For 8 point defects in crystals that contain hafnium, the table shows the maximum gap near the Fermi level, substitution energy and change in volume per atom. These were obtained from r2SCAN+D3(BJ) calculations in the unnamed plane-wave code.

```
crystal     crystal structure                      defect  max. gap near the Fermi level (eV)  substitution energy (eV)  change in volume (%)
Zr2Hf3Se10              P-3m1  Te-doped, cell of 45 atoms                                0.44                     0.909                   0.9
HfO2                   Pca2_1   F-doped, cell of 24 atoms                                4.86                     2.428                   1.0
Hf2PtS6                 P-3m1   I-doped, cell of 36 atoms                                0.85                     1.181                   2.1
Hf2SnSe3S3               P3m1  In-doped, cell of 36 atoms                                0.76                     0.460                  -0.9
HfTiO4                  I-4m2  Pd-doped, cell of 30 atoms                                1.74                     9.561                   0.5
Hf2SeS3                  P3m1  Lu-doped, cell of 24 atoms                                0.92                     0.441                  -0.4
HfS3                   P2_1/m  Ge-doped, cell of 32 atoms                                0.31                     4.686                   0.8
HfSn3SeS7                 R3m  Sb-doped, cell of 48 atoms                                0.48                     0.950                   0.1
```

The substitution energy does not follow the maximum gap near the Fermi level in any clear way in this table. The maximum gap near the Fermi level is largest for F-doped HfO2, with 4.86 eV. It is smallest for Ge-doped HfS3, with 0.31 eV. Each defect is neutral. Its energy is given for atoms exchanged with the pure elements.